For each of 8 films that contain chlorine, we calculated the minimum direct gap and ionisation energy with PBE+D3, using GPAW 26.7.0, and the results are collected in the table below. Keep in mind that a different method, PBEsol, was used to relax the crystal structures before these calculations were done.

| crystal | crystal structure | film | minimum direct gap (eV) | ionisation energy (eV) |
|---|---|---|---|---|
| ZnCl2(110) | I-42d | 9.7 Å | 3.8 | 7.6 |
| Cd2H2BrClO2(11-20) | P3m1 | 9.2 Å | 2.8 | 6.7 |
| Na5Br2Cl3(100) | C2/m | 9.1 Å | 4.4 | 6.4 |
| LiCl(110) | rock salt | 16.1 Å | 5.2 | 6.4 |
| BaPbH2Cl2(100) | – | 9 Å, Pb at the surface | 2.3 | 5.0 |
| BaHCl(100) | – | 9 Å, Ba at the surface | 3.6 | 4.9 |
| Mg2AsCl(11-20) | R3m | 6.5 Å | 0.6 | 4.6 |
| Ca2SbCl(11-20) | P3m1 | 9.2 Å | 1.3 | 4.1 |

The ionisation energy is highest for ZnCl2(110) (7.6 eV) and lowest for Ca2SbCl(11-20) (4.1 eV). As a rule, though not without exceptions, the crystals whose minimum direct gap is larger also have a higher ionisation energy. Look at LiCl(110) and ZnCl2(110) to see that the rule is not strict: LiCl(110) has a larger minimum direct gap (5.2 eV against 3.8 eV), but a lower ionisation energy (6.4 eV against 7.6 eV).